Calculated values of defect formation energy and maximum shift of a host atom for point defects in crystals that contain gallium

For 14 point defects in crystals that contain gallium, the table gives the defect formation energy and maximum shift of a host atom. The values come from calculations with PBE+D3(BJ), carried out in GPAW 26.7.0.

\begin{tabular}{lrrrr}
\hline
crystal & crystal structure & defect & defect formation energy (eV) & max. shift of a host atom (Å) \\
\hline
Ga4Se3S & R3m & Ga-on-Se antisite (site 2 of 3), cell of 32 atoms & 2.99 & 0.1 \\
GaSBr & Pmmn & Br interstitial, cell of 25 atoms & 2.03 & 1.8 \\
GaTe & P6\_3/mmc & Ga interstitial, cell of 33 atoms & 1.01 & 0.2 \\
GaGeTe & R-3m & Te-on-Ge antisite, cell of 24 atoms & 1.37 & 0.3 \\
Ga8Te3Se3S2 & Pm & Te vacancy (site 2 of 3), cell of 31 atoms & 2.24 & 0.7 \\
Ga3InTe4 & P3m1 & Te interstitial, cell of 33 atoms & 1.21 & 1.3 \\
Ga2In2TeSe3 & P3m1 & Se-on-Te antisite, cell of 32 atoms & -0.68 & 0.0 \\
GaP & zinc blende & Ga-on-P antisite, cell of 32 atoms & 3.53 & 0.1 \\
GaIn3Se2S2 & P3m1 & S vacancy (site 1 of 2), cell of 31 atoms & 2.54 & 0.2 \\
GaIn3Se3S & P3m1 & S-on-Se antisite (site 1 of 3), cell of 32 atoms & -0.29 & 0.0 \\
Ga4Te2SeS & P3m1 & Ga vacancy (site 1 of 4), cell of 31 atoms & 1.84 & 1.2 \\
GaInSeS & P-6m2 & Ga vacancy, cell of 31 atoms & 3.01 & 0.6 \\
Ga3InSe3S & P3m1 & S interstitial, cell of 33 atoms & -0.06 & 1.1 \\
Ga2TeSe & P-6m2 & Te vacancy, cell of 31 atoms & 2.21 & 0.3 \\
\hline
\end{tabular}

Within this set, knowing the maximum shift of a host atom of a crystal says little about its defect formation energy.

All defects considered here carry no charge. Their energies are given for exchange of atoms with the pure elements.